# Table of minimum direct gaps for crystals of three elements

We look at 10 crystals of three elements. The table gives their minimum direct gaps. The values were calculated in VASP with SCAN. Structure relaxation was done earlier, with r2SCAN+rVV10. Unlike the other values, the mean atomic mass follows directly from the formula.

```
crystal,mean atomic mass (u),minimum direct gap (eV)
PdGeTe3 (C2/m),112.4,0.2
Pb2TeSe (Pmn2_1),155.2,0.7
Sn2TeSe (Pmn2_1),111.0,0.9
CdSnO2 (Pmn2_1),65.8,0.9
WMo3Te8 (Imm2),124.4,1.0
HfPtS4 (P-3m1),83.6,1.6
GaBN2 (P-6m2),27.1,2.0
AlBN2 (P-6m2),16.5,2.9
ZnSeO4 (I4_1/a),34.7,3.0
AlB2N3 (C2/m),15.1,3.4
```

Crystals with a larger minimum direct gap mostly have a lower mean atomic mass. Not every pair follows the trend. Take WMo3Te8 and Sn2TeSe, with a minimum direct gap of 1.0 eV and 0.9 eV. The mean atomic mass values are 124.4 u and 111.0 u. So the mean atomic mass of WMo3Te8 is higher, against the trend. AlB2N3 has the largest minimum direct gap in the table, 3.4 eV. The smallest minimum direct gap belongs to PdGeTe3, with 0.2 eV.